### Summary of calculated maximum zone-centre phonon frequency without LO shift, volume per atom, formation energy and phonon-limited resistivity at 300 K in crystals that contain rhodium

This table covers 9 crystals that contain rhodium. The maximum zone-centre phonon frequency without LO shift, volume per atom, formation energy and phonon-limited resistivity at 300 K shown for each were computed with PBEsol, and the runs were done in the unnamed plane-wave code.

| crystal | structure | max. phonon at Γ, no LO shift (cm⁻¹) | volume per atom (Å³) | formation energy (eV/atom) | resistivity from phonons at 300 K (μΩ cm) |
|---|---|---|---|---|---|
| YRh | CsCl type | 145 | 19.36 | -0.800 | 7.4 |
| In2Rh | antifluorite | 168 | 20.71 | -0.294 | 7.5 |
| Ta2CuRh | I4/mmm | 208 | 14.94 | -0.159 | 21.1 |
| HfRh3 | Cu3Au type | 210 | 14.77 | -0.733 | 11.5 |
| NbRh3 | Cu3Au type | 220 | 14.21 | -0.548 | 8.2 |
| CuRh3 | P-6m2 | 258 | 13.14 | 0.077 | 13.1 |
| AlCu6Rh | P-6m2 | 290 | 11.97 | -0.086 | 8.5 |
| TiAlCuRh | F-43m | 300 | 13.65 | -0.626 | 52.7 |
| V7Rh | Im-3m | 300 | 12.90 | -0.182 | 25.4 |

If you sort the crystals by maximum zone-centre phonon frequency without LO shift, the phonon-limited resistivity at 300 K mostly increases along with it, though a few crystals break the pattern. One exception is AlCu6Rh, with a maximum zone-centre phonon frequency without LO shift of 290 cm⁻¹ and a phonon-limited resistivity at 300 K of 8.5 μΩ cm, compared with Ta2CuRh, with a maximum zone-centre phonon frequency without LO shift of 208 cm⁻¹ and a phonon-limited resistivity at 300 K of 21.1 μΩ cm. Its maximum zone-centre phonon frequency without LO shift is higher, but its phonon-limited resistivity at 300 K is lower. The phonon-limited resistivity at 300 K is highest for TiAlCuRh, with 52.7 μΩ cm, and lowest for YRh, with 7.4 μΩ cm.